### Calculated lattice parameter a, density and band gap for crystals of space group P6_422

The lattice parameter a, density and band gap given here for 8 crystals of space group P6_422 are results of LDA calculations carried out with CP2K 2026.2. Unlike the other values, the mean atomic mass is obtained from the formula alone.

| crystal | a (Å) | density (g/cm³) | band gap (eV) | mean atomic mass (u) |
|---|---|---|---|---|
| SiO2 | 5.0190 | 2.485 | 6.988 | 20.0 |
| AlPO4 | 5.0895 | 2.409 | 5.510 | 20.3 |
| TiO2 | 5.6456 | 2.316 | 3.400 | 26.6 |
| MgTe | 4.4180 | 4.299 | 1.546 | 76.0 |
| ZnSe | 3.9173 | 6.081 | 0.630 | 72.2 |
| ZnTe | 4.2385 | 6.490 | 0.575 | 96.5 |
| CrSi2 | 4.3255 | 5.312 | 0.324 | 36.1 |
| VSi2 | 4.4930 | 4.862 | 0.000 | 35.7 |

- The highest density in the table is found for ZnTe (6.490 g/cm³), the lowest for TiO2 (2.316 g/cm³).
- Where the density is higher, the lattice parameter a is usually smaller.
- ZnTe does not follow this tendency. Compared with ZnSe, it has the higher density (6.490 g/cm³ against 6.081 g/cm³), but the larger lattice parameter a (4.2385 Å against 3.9173 Å).
- For the 3 crystals that contain oxygen, the density averages 2.403 g/cm³. The remaining crystals average 5.409 g/cm³.

With LDA, band gaps are usually obtained smaller than those measured.